The table lists minimum direct gaps for 12 crystals of four elements, calculated with B1WC in VASP 6.6.1. Structural relaxation was performed separately, with r2SCAN. Mean atomic masses are obtained from the formulas, not from the calculations.

| crystal | mean atomic mass (u) | minimum direct gap (eV) |
|---|---|---|
| CdCu2SnSe4 (I-42m) | 84.3 | 0.520 |
| CaCu2GeTe4 (I-4) | 93.8 | 0.765 |
| BeAg2SnS4 (I-4) | 59.0 | 1.999 |
| AlGa2Ag3S6 (P31c) | 56.9 | 2.313 |
| YSc3InN5 (R3m) | 40.9 | 2.394 |
| Mg4ZnHgO6 (P-3m1) | 38.3 | 2.426 |
| InGaZnO4 (R3m) | 44.8 | 2.664 |
| AuCSN (R3m) | 63.8 | 2.708 |
| Sc3AlInN5 (R3m) | 34.7 | 2.817 |
| Li2BeSnS4 (I-4) | 33.7 | 3.613 |
| CuCSN (R3m) | 30.4 | 3.700 |
| AgCSN (R3m) | 41.5 | 3.769 |

Mean atomic mass and minimum direct gap tend to move in opposite directions in this table. Compare AuCSN (mean atomic mass 63.8 u, minimum direct gap 2.708 eV) with YSc3InN5 (mean atomic mass 40.9 u, minimum direct gap 2.394 eV). Here the crystal with the higher mean atomic mass has the larger minimum direct gap. The comparison of AgCSN with Sc3AlInN5 gives a further deviation. Although the mean atomic mass of AgCSN is higher (41.5 u against 34.7 u), the minimum direct gap of AgCSN is larger (3.769 eV against 2.817 eV). The largest value of minimum direct gap is found for AgCSN, the smallest for CdCu2SnSe4. The two values are 3.769 eV and 0.520 eV. A close match in mean atomic mass between YSc3InN5 and AgCSN (40.9 u, 41.5 u) is accompanied by a clear difference in minimum direct gap (2.394 eV, 3.769 eV). Mean minimum direct gap: 3.392 eV for the 3 crystals that contain carbon, 2.168 eV for the remaining crystals. Whether each of these crystals can actually be made is not determined by such calculations. Some are known only on paper.